On the maximum atomic spin moment and defect formation energy of point defects in crystals that contain oxygen

In this table you will find 13 point defects in crystals that contain oxygen. I computed their maximum atomic spin moment and defect formation energy with PBE, running ABINIT.

| crystal | crystal structure | defect | max. spin moment of an atom (μB) | defect formation energy (eV) |
|---|---|---|---|---|
| AlGaO3 | R3c | Ga vacancy, cell of 39 atoms | 0.381 | 8.500 |
| SiO2 | P3_121 | Cu interstitial, cell of 28 atoms | 0.142 | 4.523 |
| TiSiO4 | I-4 | Li interstitial, cell of 25 atoms | 0.649 | 0.006 |
| MgZnSn2O6 | R3 | Sn vacancy (site 2 of 2), cell of 39 atoms | 0.441 | 9.591 |
| SnSiO4 | I4_1/amd | Sn vacancy, cell of 35 atoms | 0.522 | 10.886 |
| Al3GaO6 | R-3 | Al vacancy (site 1 of 2), cell of 39 atoms | 0.308 | 12.120 |
| ZrHfGe2O8 | I-4 | Ge vacancy (site 1 of 2), cell of 23 atoms | 0.698 | 10.488 |
| Zr3HfO8 | P1 | Zr vacancy (site 3 of 3), cell of 35 atoms | 0.716 | 16.138 |
| BaSr2P2O8 | R-3m | P vacancy, cell of 25 atoms | 0.210 | 12.873 |
| ScAlMgO4 | R3m | Mg vacancy, +0.5% biaxial strain in the (0001) plane, cell of 27 atoms | 0.314 | 8.606 |
| Na2HgO2 | I4/mmm | Na-on-Hg antisite, cell of 25 atoms | 0.345 | 0.879 |
| NaHO | P2_1/m | H interstitial, cell of 25 atoms | 0.545 | 2.332 |
| LiTaO3 | R3c | Ta-on-Li antisite, cell of 40 atoms | 0.500 | 4.104 |

Of the crystals in the table, the Zr vacancy in Zr3HfO8 has the largest maximum atomic spin moment (0.716 μB) and the Cu interstitial in SiO2 the smallest (0.142 μB). In this set, the maximum atomic spin moment and the defect formation energy appear to vary independently of each other. Every defect considered is neutral, and I measure its energy against the pure elements as the source and sink of atoms.